# Maximum zone-centre phonon frequency without LO shift, minimum optical phonon frequency, formation energy and volume per atom of crystals of space group P6_3mc

For 11 crystals of space group P6_3mc, the table gives the maximum zone-centre phonon frequency without LO shift, minimum optical phonon frequency, formation energy and volume per atom as calculated with PET-OMat-S using UPET.

```
crystal  max. phonon at Γ, no LO shift (cm⁻¹)  min. optical phonon at Γ (cm⁻¹)  formation energy (eV/atom)  volume per atom (Å³)
VSbC2                                  617.42                               53                       0.791                 14.32
NbBC2                                  807.97                             −128                       0.613                 10.62
TaBC2                                  837.10                             −135                       0.542                 10.78
VBC2                                   746.41                              −86                       0.438                  9.07
SiGe3                                  381.15                               53                       0.019                 22.86
HgZnTe2                                175.94                               19                      −0.296                 33.14
HfCrAlC                                623.73                               67                      −0.396                 13.89
ZrC                                    541.10                              103                      −0.398                 15.39
Zn2SeS                                 316.44                               46                      −0.752                 21.89
ScGa2N3                                681.65                               52                      −0.857                 12.74
K6ZnTe4                                148.36                               39                      −0.974                 40.26
```

At 837.10 cm⁻¹, the maximum zone-centre phonon frequency without LO shift of TaBC2 is the highest in the table. That of K6ZnTe4, at 148.36 cm⁻¹, is the lowest. As a rule, the maximum zone-centre phonon frequency without LO shift is lower where the volume per atom is larger, with some exceptions. TaBC2 has a larger volume per atom than VBC2 (10.78 Å³ against 9.07 Å³). Its maximum zone-centre phonon frequency without LO shift, at 837.10 cm⁻¹, is nevertheless higher than the 746.41 cm⁻¹ of VBC2. Phonon frequencies printed with a minus sign are imaginary. They show that the structure cannot remain stable in this form.